### Mean nearest-neighbour distance and lattice parameter c of crystals with the rutile structure

Below, 8 crystals with the rutile structure with their mean nearest-neighbour distance and lattice parameter c, each value calculated at the PET-MAD-S 1.6 level in UPET.

```
crystal  mean nearest-neighbour distance (Å)   c (Å)
CdCl2                                   2.61  3.9139
IrSe2                                   2.45  3.9045
IrS2                                    2.32  3.6941
CaH2                                    2.24  3.6718
HfO2                                    2.08  3.2296
IrO2                                    1.96  3.1730
Ti2N                                    2.07  3.0271
MgH2                                    1.92  3.0076
```

- The largest mean nearest-neighbour distance in the table belongs to CdCl2 (2.61 Å), the smallest to MgH2 (1.92 Å).
- Crystals with a larger lattice parameter c tend to have a larger mean nearest-neighbour distance as well, though not without exceptions.
- The tendency breaks for IrO2 and Ti2N. Although the lattice parameter c of IrO2 (3.1730 Å) is larger than that of Ti2N (3.0271 Å), the mean nearest-neighbour distance of IrO2 (1.96 Å) is smaller than that of Ti2N (2.07 Å).
- In the series IrO2 1.96 Å, IrS2 2.32 Å, IrSe2 2.45 Å, only one element changes, down a group, and mean nearest-neighbour distance increases each time.